For each of 16 point defects in crystals that contain tantalum, the workflow calculated the distance to the site's neighbours and maximum gap near the Fermi level with PBE, using VASP. The results are collected in the following table.

\begin{tabular}{lrrrr}
\hline
crystal & crystal structure & defect & mean distance to neighbours (Å) & max. gap near the Fermi level (eV) \\
\hline
TaNbN2 & Imm2 & Ti-doped, cell of 36 atoms & 2.2249 & 0.400 \\
TaNbO5 & Pmn2\_1 & N-doped, cell of 28 atoms & 2.0964 & 0.899 \\
TaSbO5 & Amm2 & V-doped, cell of 28 atoms & 1.9438 & 1.100 \\
LaYTa2O8 & P2 & P-doped, cell of 24 atoms & 2.4348 & 1.238 \\
TaNO & P2\_1/c & 25\% S & 2.4444 & 1.532 \\
K2TaBiO6 & Fm-3m & H-doped, cell of 30 atoms & 2.1236 & 1.699 \\
TaAlPb2O6 & Pmm2 & 16.7\% F & 2.0850 & 1.730 \\
K2TaNbO6 & Fm-3m & Na-doped, cell of 30 atoms & 2.8257 & 1.793 \\
LaTaO4 & Cmc2\_1 & 12.5\% N & 2.0370 & 2.179 \\
YTaO4 & C2/c & 25\% Ti & 2.2708 & 2.787 \\
NaLiTaNbO6 & R3 & Ca-doped, cell of 40 atoms & 2.4444 & 2.886 \\
TaNbB2O8 & I-4m2 & Hf-doped, cell of 48 atoms & 2.1414 & 2.942 \\
Li2TaNbO6 & R3 & Zn-doped, cell of 40 atoms & 2.1932 & 3.143 \\
NaLiTa2O6 & R3 & Ti-doped, cell of 40 atoms & 1.9904 & 3.180 \\
TaAlO4 & Pbcn & 6.25\% Cl & 2.3934 & 3.248 \\
LuTaO4 & C2/c & Sr-doped, cell of 24 atoms & 2.5061 & 4.170 \\
\hline
\end{tabular}

- Among all entries, Na-doped K2TaNbO6 shows the largest distance to the site's neighbours and V-doped TaSbO5 the smallest distance to the site's neighbours, with values of 2.8257 Å and 1.9438 Å respectively.
- The values for distance to the site's neighbours and maximum gap near the Fermi level appear unrelated in this table.
- Although the distance to the site's neighbours of P-doped LaYTa2O8 (2.4348 Å) is close to that of Ca-doped NaLiTaNbO6 (2.4444 Å), their maximum gap near the Fermi level differs clearly, at 1.238 eV against 2.886 eV.